# Table of effective electron mass and minimum direct gap for crystals that contain lithium

We ran PBE calculations in FLEUR MaX-R8.1 on 16 crystals that contain lithium, and the table shows the resulting effective electron mass and minimum direct gap. The crystal structures used here had been relaxed beforehand with PBEsol.

```
crystal	structure	electron mass (mₑ)	minimum direct gap (eV)
LiSbTe2	P-3m1	0.133	0.79
LiBiO2	I4_1/amd	0.165	0.46
LiGaO2	P4/mmm	0.176	1.21
LiSbS2	R-3m	0.279	0.97
Li3N	P6/mmm	0.315	1.31
Li3Bi	Fm-3m	0.348	1.10
Li2LuInO4	I-4m2	0.375	2.60
Li2WGeO6	P4/m	0.385	2.33
Li3As	P6/mmm	0.389	1.24
Li2TaNbO6	Fm-3m	0.408	2.05
Li2ScInO4	P-3m1	0.414	2.47
Li2AgCl3	Immm	0.438	3.66
Li4SO	P-43m	0.441	3.04
Li2CuI3	P-3m1	0.474	1.86
BaLi2S2	P-3m1	0.668	3.07
LiCoO2	R-3m	1.587	1.16
```

On the whole, the effective electron mass follows the minimum direct gap: where the minimum direct gap is larger, the effective electron mass tends to be larger too. Li2LuInO4 and LiCoO2 break the pattern: Li2LuInO4 has the larger minimum direct gap of the two (2.60 eV versus 1.16 eV), and still its effective electron mass (0.375 mₑ) is smaller than that of LiCoO2 (1.587 mₑ). The largest minimum direct gap in the table belongs to Li2AgCl3 (3.66 eV), and the smallest to LiBiO2 (0.46 eV).

Not every crystal here is necessarily one that can be made. Calculations of this kind do not settle that question, and some entries exist only on paper.